# Table: shear modulus, elastic constant C33 and mean nearest-neighbour distance of crystals of space group R-3m that contain phosphorus

Here you find 9 crystals of space group R-3m that contain phosphorus, each with its shear modulus, elastic constant C33 and mean nearest-neighbour distance. These numbers come from PET-MAD-S 1.6 calculations run in UPET 0.3.1.

| crystal | shear modulus (GPa) | C33 (GPa) | mean nearest-neighbour distance (Å) |
|---|---|---|---|
| Pb6As3P | 4 | 41.5 | 2.9540 |
| Cs2Rb2PCl | 6 | 14.9 | 3.4417 |
| CaP2C | 6 | 99.6 | 1.9641 |
| Sr2PBr | 20 | 45.5 | 3.0917 |
| ScGaP2 | 27 | 180.9 | 2.5909 |
| MgSn2P2 | 29 | 47.8 | 2.6839 |
| Zn6As3P | 30 | 119.8 | 2.4743 |
| Zn6AsP3 | 39 | 135.8 | 2.4517 |
| Mg6As3P | 39 | 117.4 | 2.6133 |

In most cases, the crystal with the higher elastic constant C33 also has the higher shear modulus. This does not hold for ScGaP2 and Mg6As3P. The elastic constant C33 of ScGaP2 is higher (180.9 GPa against 117.4 GPa), but its shear modulus of 27 GPa is lower than the 39 GPa of Mg6As3P.